The values in the table were not taken from experiment but calculated with r2SCAN in GPAW: they gave the maximum gap near the Fermi level, defect formation energy and maximum atomic spin moment of 10 point defects in crystals that contain magnesium.

| crystal | crystal structure | defect | max. gap near the Fermi level (eV) | defect formation energy (eV) | max. spin moment of an atom (μB) |
|---|---|---|---|---|---|
| Mg4SiGeO8 | P3m1 | Mg vacancy (site 2 of 2), cell of 27 atoms | 4.25 | 11.13 | 0.237 |
| Mg2GeO4 | spinel | Mg vacancy, cell of 27 atoms | 3.43 | 9.42 | 0.243 |
| Mg5ZnO6 | Cmmm | Mg vacancy (site 3 of 3), cell of 23 atoms | 4.11 | 8.30 | 0.175 |
| Mg2TiSiO6 | R3 | Mg-on-Ti antisite, cell of 40 atoms | 3.63 | 7.01 | 0.188 |
| MgTiO3 | C2/m | O vacancy (3-fold site), cell of 29 atoms | 2.23 | 6.53 | 0.532 |
| MgCdS2 | P3m1 | Mg vacancy, cell of 35 atoms | 2.36 | 6.53 | 0.223 |
| MgZn3O4 | Pmm2 | Zn vacancy (site 2 of 2), cell of 31 atoms | 1.83 | 6.26 | 0.207 |
| MgV2O6 | C2/m | Mg-on-V antisite, cell of 27 atoms | 1.67 | 5.07 | 0.318 |
| MgMnO3 | R-3 | Mg-on-Mn antisite, cell of 40 atoms | 2.43 | 2.66 | 2.775 |
| MgIn4CdSe8 | F-43m | Mg-on-In antisite, cell of 28 atoms | 1.08 | -0.27 | 0.060 |

In this set, the defect formation energy ranged from -0.27 eV for the Mg-on-In antisite in MgIn4CdSe8 to 11.13 eV for the Mg vacancy in Mg4SiGeO8. As a rule, though not without exceptions, the crystals with the higher defect formation energy were also those with the larger maximum gap near the Fermi level. One exception was the O vacancy in MgTiO3. Its defect formation energy of 6.53 eV was higher than the 2.66 eV of the Mg-on-Mn antisite in MgMnO3, but its maximum gap near the Fermi level of 2.23 eV was smaller than the 2.43 eV of the Mg-on-Mn antisite in MgMnO3. The defects were neutral, and their energies were for atoms exchanged with the pure elements.